### Results for point defects in crystals that contain silicon: outward shift of the neighbours and defect formation energy

The table lists the outward shift of the neighbours and defect formation energy of 17 point defects in crystals that contain silicon, calculated with MACE-MPA-0 in MACE 0.3.16.

```json
[
  {"crystal": "SiGe5N8", "crystal structure": "R-3m", "defect": "Ge vacancy (4-fold site), cell of 27 atoms", "mean outward shift of neighbours (Å)": 0.10, "defect formation energy (eV)": 6.06},
  {"crystal": "SiO2", "crystal structure": "C222_1", "defect": "O vacancy (site 2 of 3), cell of 35 atoms", "mean outward shift of neighbours (Å)": -0.46, "defect formation energy (eV)": 5.49},
  {"crystal": "SiSn3O8", "crystal structure": "Cmmm", "defect": "O vacancy (next to 3 Sn), cell of 23 atoms", "mean outward shift of neighbours (Å)": -0.18, "defect formation energy (eV)": 4.51},
  {"crystal": "NbSi2", "crystal structure": "P6_222", "defect": "Nb vacancy, cell of 26 atoms", "mean outward shift of neighbours (Å)": -0.05, "defect formation energy (eV)": 3.55},
  {"crystal": "ZrTiSi4", "crystal structure": "Amm2", "defect": "Ti vacancy, cell of 29 atoms", "mean outward shift of neighbours (Å)": -0.10, "defect formation energy (eV)": 3.26},
  {"crystal": "CoNiSi4", "crystal structure": "P4/mmm", "defect": "Si-on-Ni antisite, cell of 24 atoms", "mean outward shift of neighbours (Å)": 0.08, "defect formation energy (eV)": 2.88},
  {"crystal": "Si5Ge2", "crystal structure": "R3m", "defect": "Si vacancy (site 3 of 10), cell of 41 atoms", "mean outward shift of neighbours (Å)": -0.54, "defect formation energy (eV)": 2.57},
  {"crystal": "Ti3CoNi4Si4", "crystal structure": "Pm", "defect": "Ni vacancy (site 2 of 4), cell of 23 atoms", "mean outward shift of neighbours (Å)": -0.03, "defect formation energy (eV)": 2.15},
  {"crystal": "SiGe", "crystal structure": "zinc blende", "defect": "Si vacancy, cell of 31 atoms", "mean outward shift of neighbours (Å)": -0.30, "defect formation energy (eV)": 2.07},
  {"crystal": "AgIrSi2", "crystal structure": "Pmn2_1", "defect": "Ir vacancy, cell of 31 atoms", "mean outward shift of neighbours (Å)": -0.03, "defect formation energy (eV)": 2.06},
  {"crystal": "W2MoSi6", "crystal structure": "Fmmm", "defect": "Si vacancy (next to 1 Mo, 5 Si and 4 W), cell of 26 atoms", "mean outward shift of neighbours (Å)": -0.01, "defect formation energy (eV)": 1.97},
  {"crystal": "CoNiSi2", "crystal structure": "Pmn2_1", "defect": "Ni-on-Si antisite (site 1 of 2), −1.5% biaxial strain in the (100) plane, cell of 32 atoms", "mean outward shift of neighbours (Å)": 0.02, "defect formation energy (eV)": 1.95},
  {"crystal": "SiGe3", "crystal structure": "Cm", "defect": "Ge vacancy (site 1 of 9), cell of 35 atoms", "mean outward shift of neighbours (Å)": -0.36, "defect formation energy (eV)": 1.85},
  {"crystal": "Ti2NiPtSi2", "crystal structure": "Pmn2_1", "defect": "Ni-on-Si antisite (next to 1 Ni, 3 Pt and 5 Ti), cell of 24 atoms", "mean outward shift of neighbours (Å)": -0.03, "defect formation energy (eV)": 1.70},
  {"crystal": "Co4Si3Ge", "crystal structure": "R3", "defect": "Ge vacancy, cell of 31 atoms", "mean outward shift of neighbours (Å)": -0.05, "defect formation energy (eV)": 1.16},
  {"crystal": "Si2Ge3Sn", "crystal structure": "P3m1", "defect": "Sn-on-Si antisite (site 2 of 2), cell of 24 atoms", "mean outward shift of neighbours (Å)": 0.17, "defect formation energy (eV)": 0.12},
  {"crystal": "ZrSiC2", "crystal structure": "P3m1", "defect": "Si-on-Zr antisite (site 3 of 3), cell of 36 atoms", "mean outward shift of neighbours (Å)": -0.23, "defect formation energy (eV)": -0.65}
]
```

The outward shift of the neighbours does not follow the defect formation energy in any recognisable way within this table. The largest outward shift of the neighbours in the table belongs to the Sn-on-Si antisite in Si2Ge3Sn, the smallest outward shift of the neighbours to the Si vacancy in Si5Ge2. The defect energies apply to neutral defects, with atoms exchanged with the pure elements.